Crystals of space group Amm2, calculated minimum direct gap and effective electron mass

The following values of minimum direct gap and effective electron mass were calculated for 7 crystals of space group Amm2 with WC, using SIESTA 5.4.2. Structural relaxation preceded these calculations and was carried out with r2SCAN. The mean atomic mass in the table is taken from the chemical formula, not from the calculations.

```
crystal,minimum direct gap (eV),mean atomic mass (u),electron mass (mₑ)
PbZrO3,2.81,69,0.34
Sr2HfTiO6,2.86,50,1.74
SiPbO3,1.31,57,0.22
Li8GeSnO8,3.28,21,0.56
MgZn2CdS4,1.93,49,0.17
HfPbO3,2.76,87,0.32
PbTiO3,2.36,61,0.84
```

The effective electron mass ranges from 0.17 mₑ for MgZn2CdS4 to 1.74 mₑ for Sr2HfTiO6. In most cases, a larger effective electron mass goes with a larger minimum direct gap. The tendency does not hold for PbTiO3 and PbZrO3. Although PbTiO3 has the larger effective electron mass, 0.84 mₑ compared with 0.34 mₑ, its minimum direct gap of 2.36 eV is smaller than the 2.81 eV of PbZrO3.